# Calculated shear modulus, transverse speed of sound and lattice parameter a of crystals of space group P2 that contain oxygen

The table below lists shear modulus, transverse speed of sound and lattice parameter a for 12 crystals of space group P2 that contain oxygen, all calculated at the CHGNet 0.3.0 level with the chgnet package.

```
crystal     shear modulus (GPa)  transverse speed of sound (km/s)  a (Å)
Hf2SiPbO8                    76                               3.0  4.713
Hf2WSiO8                     60                               2.6  4.670
MgZnTe2O8                    46                               2.9  4.745
GaCuW2O8                     42                               2.3  4.686
MgZnW2O8                     38                               2.3  4.742
Hf2TiMoO8                    32                               2.2  5.594
WSn3O8                       31                               2.1  4.942
Hf2TiTaO8                    26                               1.9  5.634
ZnCdW2O8                     26                               1.9  4.909
MgZnMo2O8                    25                               2.3  4.738
Hf2TiNbO8                    24                               1.9  5.604
ZrHfNbMoO8                   23                               2.0  5.738
```

With some exceptions, the crystals whose lattice parameter a is larger show a lower transverse speed of sound. Against this trend, MgZnTe2O8 has a larger lattice parameter a than GaCuW2O8 (4.745 Å and 4.686 Å), but its transverse speed of sound of 2.9 km/s is higher than the 2.3 km/s of GaCuW2O8. In the comparison of Hf2SiPbO8 with Hf2WSiO8, we found a further exception. Here Hf2SiPbO8 has the larger lattice parameter a (4.713 Å versus 4.670 Å for Hf2WSiO8), and still its transverse speed of sound is higher (3.0 km/s versus 2.6 km/s). Of the crystals listed, 3 contain titanium. Their mean lattice parameter a is 5.611 Å, while the remaining ones average 4.876 Å.